# Calculated density, band gap and mean nearest-neighbour distance for crystals of three elements

The table below lists the density, band gap and mean nearest-neighbour distance of 16 crystals of three elements, all calculated with r2SCAN+D3(BJ) in the unnamed plane-wave code.

```
crystal    structure  density (g/cm³)  band gap (eV)  mean nearest-neighbour distance (Å)
TiSiO4         P-6m2              1.9            4.4                                 1.66
AlB3As4         Imm2              3.7            0.2                                 2.00
Sc2GaN3         Immm              5.2            1.2                                 2.16
Cd3Sn5O8        P4mm              6.3            0.0                                 2.21
AgGaS2         I-42d              4.7            1.6                                 2.34
Ga2InP3        I-4m2              4.4            1.7                                 2.39
ReW3S8          Pmm2              7.7            0.0                                 2.39
CdAsSe3          R-3              5.5            1.4                                 2.41
Mo4Se3S5        P3m1              5.7            0.5                                 2.44
Zr3Se5S           R3              5.1            0.7                                 2.63
Al3GaTe10         P1              5.2            0.9                                 2.66
Hf2Te3S         C2/m              7.0            0.0                                 2.70
As2Te2S         R-3m              5.7            0.8                                 2.75
TiGeTe6         C2/m              6.2            0.4                                 2.78
AgInTe2        I-42d              5.9            0.6                                 2.78
Bi2IBr          C2/m              6.7            0.8                                 3.00
```

Broadly, the crystals with a larger band gap are the ones with a lower density, though there are exceptions. CdAsSe3 doesn't fit that tendency. Its band gap is larger than that of AlB3As4 (1.4 eV against 0.2 eV), yet its density is higher (5.5 g/cm³ against 3.7 g/cm³).